Listed below are 14 crystals of space group I-4 with their band gap and heat capacity at 300 K. All values were computed with PBEsol using VASP.

```
crystal     band gap (eV)  isobaric heat capacity at 300 K (J/(K·mol of atoms))
Tl2CdTe4            0.000                                                 24.61
Ga2HgTe4            0.716                                                 24.30
ZnGaInTe4           0.943                                                 24.28
GaInCu2Te4          0.211                                                 24.21
AlInAg2Te4          0.571                                                 24.05
AlInCu2Te4          0.541                                                 23.93
GaInCu2Se4          0.000                                                 23.89
AlInHgSe4           0.890                                                 23.62
HgAl2Se4            1.453                                                 23.12
AlGaHgS4            1.790                                                 22.21
Be2GeSnP4           0.762                                                 20.12
BPS4                2.218                                                 19.59
ZnSO4               4.630                                                 16.54
BAsO4               4.380                                                 14.99
```

- The table shows a broad inverse relation between band gap and heat capacity at 300 K: a larger band gap usually accompanies a lower heat capacity at 300 K.
- A deviation: Ga2HgTe4 has band gap 0.716 eV and heat capacity at 300 K 24.30 J/(K·mol of atoms), while GaInCu2Se4 has band gap 0.000 eV and heat capacity at 300 K 23.89 J/(K·mol of atoms). Although the band gap of Ga2HgTe4 is larger, its heat capacity at 300 K is higher.
- No crystal in the table exceeds Tl2CdTe4 in heat capacity at 300 K (24.61 J/(K·mol of atoms)), and none falls below BAsO4 (14.99 J/(K·mol of atoms)).